Elastic constant C13, longitudinal speed of sound, band gap and formation energy for a set of crystals that contain cadmium

Using Quantum ESPRESSO 7.5 and PBE, we calculated the elastic constant C13, longitudinal speed of sound, band gap and formation energy of 15 crystals that contain cadmium, and the table that follows lists them for each crystal.

| crystal | C13 (GPa) | longitudinal speed of sound (km/s) | band gap (eV) | formation energy (eV/atom) |
|---|---|---|---|---|
| Cs2CdF4 (I4/mmm) | 19.6 | 3.153 | 4.014 | -2.522 |
| Cs2CdCl2F2 (I4/mmm) | 16.0 | 2.809 | 3.413 | -2.039 |
| LiCdPO4 (I-4) | 49.2 | 4.815 | 3.206 | -2.025 |
| Cs2CdCl4 (I4/mmm) | 10.7 | 2.727 | 3.113 | -1.684 |
| ZrCdO3 (R32) | 86.6 | 5.475 | 2.379 | -2.406 |
| Sc2CdS4 (I-4) | 20.4 | 3.549 | 2.363 | -1.355 |
| Mg2ZnCdS4 (I-42m) | 49.3 | 5.201 | 2.268 | -1.074 |
| ZnBeCdS3 (P3m1) | 42.4 | 5.155 | 1.735 | -0.739 |
| BeCd2SeS2 (P3m1) | 39.7 | 4.348 | 1.467 | -0.652 |
| BeCdSi2P4 (I-4) | 59.3 | 6.809 | 1.364 | -0.264 |
| AlInCdTe4 (I-4) | 16.7 | 2.843 | 1.241 | -0.425 |
| GaInCdSe4 (I-4) | 21.9 | 3.148 | 1.101 | -0.601 |
| BeCdSeS (P3m1) | 37.1 | 4.405 | 1.007 | -0.579 |
| MgZn2CdTe4 (P3m1) | 23.5 | 3.459 | 0.994 | -0.553 |
| ZnCd2TeSe2 (P3m1) | 28.8 | 3.549 | 0.469 | -0.571 |

If you plot the elastic constant C13 against the longitudinal speed of sound, most points follow a rising trend, so a higher longitudinal speed of sound usually means a higher elastic constant C13. Not every pair follows the trend. Compare Sc2CdS4 and MgZn2CdTe4: the longitudinal speed of sound is 3.549 km/s for Sc2CdS4 and 3.459 km/s for MgZn2CdTe4, while the elastic constant C13 is 20.4 GPa and 23.5 GPa, so here the elastic constant C13 is lower for the crystal whose longitudinal speed of sound is higher. As for the longitudinal speed of sound, the two ends of the range are marked by BeCdSi2P4 with 6.809 km/s and by Cs2CdCl4 with 2.727 km/s.

Whether all of these crystals can be made is not something these calculations reveal, and some exist only on paper.